Calculations with HSE06@PBE in GPAW 26.7.0 gave the electron affinity, band gap and ionisation energy for 14 films that contain germanium, which are tabulated below. Structural relaxation had been performed beforehand with PBEsol.

```
crystal           crystal structure              film  electron affinity (eV)  band gap (eV)  ionisation energy (eV)
Li2GeO3(110)                 Cmc2_1            14.3 Å                    2.15           5.22                    7.37
RbGeCl3(100)                 P2_1/m             5.5 Å                    2.10           4.91                    7.01
ZnGeO3(11-20)                   R-3             7.5 Å                    4.92           3.70                    8.62
Ga2SiGeO7(010)                   Cm             4.1 Å                    4.22           3.47                    7.69
Zn2GeSn2O8(100)                C2/m            15.6 Å                    5.19           3.44                    8.64
GeSnO4(110)                  I4_1md             9.2 Å                    6.06           3.38                    9.44
Ge2SnC3(010)                   Imm2  20.0 Å, H-capped                    2.35           2.38                    4.73
PbGeO3(001)                    C2/m            13.4 Å                    3.96           2.26                    6.22
Ge2PNO(010)                      Cc             9.3 Å                    4.11           2.13                    6.24
SiGe(0001)                     R-3m   6.4 Å, H-capped                    2.99           2.11                    5.10
GeS(11-20)                      R3m             3.8 Å                    3.64           1.72                    5.36
SiGe4(100)                     C2/m  11.5 Å, H-capped                    3.33           1.59                    4.91
ZrGeTe4(110)                 Cmc2_1             7.7 Å                    3.90           1.18                    5.08
Ge3SnTe2Se2(010)                 Cm            10.3 Å                    3.92           0.87                    4.79
```

Crystals with a higher ionisation energy mostly showed a larger band gap as well. Against this tendency, the ionisation energy of GeSnO4(110) (9.44 eV) exceeded that of Li2GeO3(110) (7.37 eV), while the band gap of GeSnO4(110), at 3.38 eV, was smaller than that of Li2GeO3(110), at 5.22 eV. The mean band gap was 3.37 eV among the 7 crystals that contain oxygen and 2.11 eV among the others.